The following table gathers 10 crystals of space group Imm2, together with their band gaps as calculated at the HSE06@PBE level in GPAW 26.7.0. The structures entering these calculations come from an earlier relaxation with PBEsol. Unlike the other columns, the mean atomic mass was not calculated but simply follows from the formula of each crystal.

| crystal | mean atomic mass (u) | band gap (eV) |
|---|---|---|
| AlB2N3 | 15 | 4.4 |
| Na2LiN3O6 | 16 | 4.1 |
| SiGeO4 | 27 | 6.1 |
| Si9Ge | 33 | 1.1 |
| Ge2N2O | 38 | 4.1 |
| B3SbAsP | 43 | 1.2 |
| Al3As2P | 44 | 2.1 |
| Al3SbAsP | 51 | 1.7 |
| Ga2In3P5 | 64 | 1.7 |
| Ga3SbAsP | 73 | 1.0 |

Of all the crystals here, SiGeO4 has the largest band gap (6.1 eV), while Ga3SbAsP has the smallest (1.0 eV). As a rule, though not without exceptions, the crystals whose band gap is larger are those whose mean atomic mass is lower. Not every pair follows the trend. Compare Al3As2P and Si9Ge: the band gap is 2.1 eV for Al3As2P and 1.1 eV for Si9Ge, while the mean atomic mass is 44 u and 33 u, so here the mean atomic mass is higher for the crystal whose band gap is larger. Consider the series B3SbAsP 1.2 eV, Al3SbAsP 1.7 eV, Ga3SbAsP 1.0 eV, in which a single element is replaced by the next one down its group. The band gap goes up at some steps and down at others. Grouping the crystals gives the following means for the band gap: 4.8 eV for the 3 that contain oxygen, and 1.9 eV for the remainder.